Table of defect formation energy and density of states near the Fermi level, calculated with r2SCAN in the unnamed plane-wave code, covering 7 point defects in crystals that contain sodium.

```
crystal     crystal structure                                                                        defect  defect formation energy (eV)  DOS within 0.4 eV of the Fermi level (states/eV per atom)
NaLiGa8                  C2/m                                             Li interstitial, cell of 31 atoms                        -0.171                                                        0.2
NaTiWO4                     –                                           Na vacancy, sheet, cell of 27 atoms                         0.342                                                        0.3
NaCu2             cubic Laves                                                  Cu vacancy, cell of 47 atoms                         0.829                                                        0.3
NaPt3B                 P6/mmm                                   Na vacancy (14-fold site), cell of 29 atoms                         1.651                                                        0.3
NaAu2                I4_1/amd  Au-on-Na antisite, −0.5% biaxial strain in the (001) plane, cell of 24 atoms                         1.839                                                        0.2
Ba2NaTa3O9              P-3m1                                    Ta vacancy (site 1 of 2), cell of 29 atoms                         5.250                                                        0.4
NaTiO2                    R3m                                     O vacancy (3-fold site), cell of 27 atoms                         6.205                                                        0.5
```

The highest defect formation energy in the table is that of the O vacancy in NaTiO2 (6.205 eV), the lowest that of the Li interstitial in NaLiGa8 (-0.171 eV). In crystals whose density of states near the Fermi level is higher, the defect formation energy is mostly higher. The Na vacancy in NaTiWO4 goes against this: its density of states near the Fermi level is higher than that of the Au-on-Na antisite in NaAu2 (0.3 states/eV per atom against 0.2 states/eV per atom), yet its defect formation energy of 0.342 eV is lower than the 1.839 eV of the Au-on-Na antisite in NaAu2. Taking only the 3 crystals that contain oxygen gives a mean defect formation energy of 3.932 eV. All other entries give 1.037 eV. Defects are neutral. Energies refer to atoms exchanged with the pure elements.